## Computed elastic constant C12, Young's modulus, band gap and mean nearest-neighbour distance for crystals of two elements

The table lists the calculated elastic constant C12, Young's modulus, band gap and mean nearest-neighbour distance of 10 crystals of two elements, obtained at the RPBE+D3 level with VASP.

<table>
<tr><th>crystal</th><th>structure</th><th>C12 (GPa)</th><th>Young's modulus (GPa)</th><th>band gap (eV)</th><th>mean nearest-neighbour distance (Å)</th></tr>
<tr><td>InSb</td><td>zinc blende</td><td>30.03</td><td>47.7</td><td>0.000</td><td>2.86</td></tr>
<tr><td>GaBi</td><td>zinc blende</td><td>29.82</td><td>51.5</td><td>0.000</td><td>2.78</td></tr>
<tr><td>InAs</td><td>zinc blende</td><td>39.13</td><td>59.9</td><td>0.000</td><td>2.67</td></tr>
<tr><td>GaSb</td><td>zinc blende</td><td>34.07</td><td>73.5</td><td>0.000</td><td>2.68</td></tr>
<tr><td>AlSb</td><td>wurtzite</td><td>36.08</td><td>73.7</td><td>1.043</td><td>2.68</td></tr>
<tr><td>InP</td><td>zinc blende</td><td>46.61</td><td>76.7</td><td>0.614</td><td>2.57</td></tr>
<tr><td>AlAs</td><td>wurtzite</td><td>49.00</td><td>99.8</td><td>1.781</td><td>2.47</td></tr>
<tr><td>AlP</td><td>wurtzite</td><td>59.38</td><td>117.1</td><td>2.034</td><td>2.37</td></tr>
<tr><td>InN</td><td>zinc blende</td><td>98.28</td><td>122.7</td><td>0.000</td><td>2.19</td></tr>
<tr><td>AlN</td><td>wurtzite</td><td>132.08</td><td>302.7</td><td>4.229</td><td>1.89</td></tr>
</table>

The elastic constant C12 and the mean nearest-neighbour distance tended to move in opposite directions in this table. One exception was InSb compared with GaBi. Its elastic constant C12 was higher, at 30.03 GPa versus 29.82 GPa, but its mean nearest-neighbour distance, at 2.86 Å, was larger than the 2.78 Å of GaBi. Among the 3 crystals that contain antimony, the elastic constant C12 averaged 33.39 GPa, against 64.90 GPa among the rest. The elastic constant C12 ranged from 29.82 GPa for GaBi to 132.08 GPa for AlN.

Band gaps calculated with RPBE+D3 are usually smaller than measured ones.